Here we have 8 crystals that contain lanthanum, and for each of them the effective hole mass, minimum direct gap and effective electron mass as calculated with LDA. The calculations were run in CP2K. For the structures themselves we relied on a previous relaxation with PBE.

| crystal | structure | hole mass (mₑ) | minimum direct gap (eV) | electron mass (mₑ) |
|---|---|---|---|---|
| LaZnTlMoO6 | F-43m | 1.093 | 1.940 | 1.057 |
| LaYCdO4 | I4mm | 1.141 | 2.043 | 0.619 |
| LaTlCdMoO6 | F-43m | 1.216 | 2.353 | 1.125 |
| LaGaO3 | R-3c | 1.360 | 3.264 | 0.474 |
| NaLaZr2O6 | Amm2 | 1.460 | 3.704 | 0.747 |
| LaYSc2O6 | P-3m1 | 1.506 | 3.075 | 0.938 |
| LaY3B4O12 | R32 | 1.846 | 4.495 | 0.528 |
| La2MgO4 | I4/mmm | 1.913 | 2.465 | 0.477 |

The minimum direct gap and the effective hole mass tend to move together. A larger minimum direct gap usually comes with a larger effective hole mass, but not in every case. One exception is NaLaZr2O6 compared with La2MgO4. Although the minimum direct gap of NaLaZr2O6 is larger, at 3.704 eV against 2.465 eV, its effective hole mass of 1.460 mₑ is smaller than the 1.913 mₑ of La2MgO4. The largest minimum direct gap in the table belongs to LaY3B4O12, at 4.495 eV, and the smallest to LaZnTlMoO6, at 1.940 eV.